Calculated densities of states near the Fermi level of crystals with the cubic Laves structure

This section reports densities of states near the Fermi level of 9 crystals with the cubic Laves structure, computed with PBE in VASP 6.6.1. All calculations used geometries relaxed beforehand with PBEsol. The mean atomic mass requires no calculation beyond the formula of each crystal.

\begin{tabular}{lrr}
\hline
crystal & DOS within 0.2 eV of the Fermi level (states/eV per atom) & mean atomic mass (u) \\
\hline
YAl2 & 0.59 & 48 \\
YIr2 & 0.60 & 158 \\
ZrCr2 & 0.66 & 65 \\
ZrFe2 & 0.82 & 68 \\
ZrMn2 & 1.05 & 67 \\
ZrZn2 & 1.23 & 74 \\
ZrCo2 & 1.24 & 70 \\
TaV2 & 1.29 & 94 \\
ZrV2 & 1.86 & 64 \\
\hline
\end{tabular}

In this table the density of states near the Fermi level is highest for ZrV2 and lowest for YAl2, with values of 1.86 states/eV per atom and 0.59 states/eV per atom. No clear dependence of the mean atomic mass on the density of states near the Fermi level can be read from the table. YAl2 (density of states near the Fermi level 0.59 states/eV per atom) and YIr2 (density of states near the Fermi level 0.60 states/eV per atom) are nearly matched in density of states near the Fermi level. Their mean atomic masses, 48 u and 158 u, are not.